The table below lists the effective electron mass, effective hole mass and band gap of 9 crystals of space group P3m1 that contain selenium, all calculated with r2SCAN+rVV10 in VASP. The crystal structures were relaxed with rev-vdW-DF2 beforehand.

```
crystal      electron mass (mₑ)  hole mass (mₑ)  band gap (eV)
W3MoSe7S                   0.51           0.950            1.0
ZrSn3Se5S3                 0.45           0.848            0.8
HfSnSeS3                   0.44           0.341            0.8
Sn3Se5S                    0.31           0.671            0.8
W4Te5Se3                   0.50           1.521            0.7
W2Mo2TeSe7                 0.79           1.426            0.7
GeBi3SbSe7                 0.16           0.201            0.4
Ge2Sb2Se2S3                0.19           0.175            0.3
GeSn3Se5S3                 0.49           0.719            0.3
```

The largest effective hole mass belongs to W4Te5Se3 (1.521 mₑ), the smallest to Ge2Sb2Se2S3 (0.175 mₑ). On the whole, effective hole mass goes up with effective electron mass: where the effective electron mass is larger, the effective hole mass tends to be larger too. W3MoSe7S and W4Te5Se3 go against this. W3MoSe7S has the larger effective electron mass of the two (0.51 mₑ against 0.50 mₑ), yet its effective hole mass is smaller: 0.950 mₑ against 1.521 mₑ. For the 3 crystals that contain tungsten, the effective hole mass averages 1.299 mₑ. The others average 0.492 mₑ.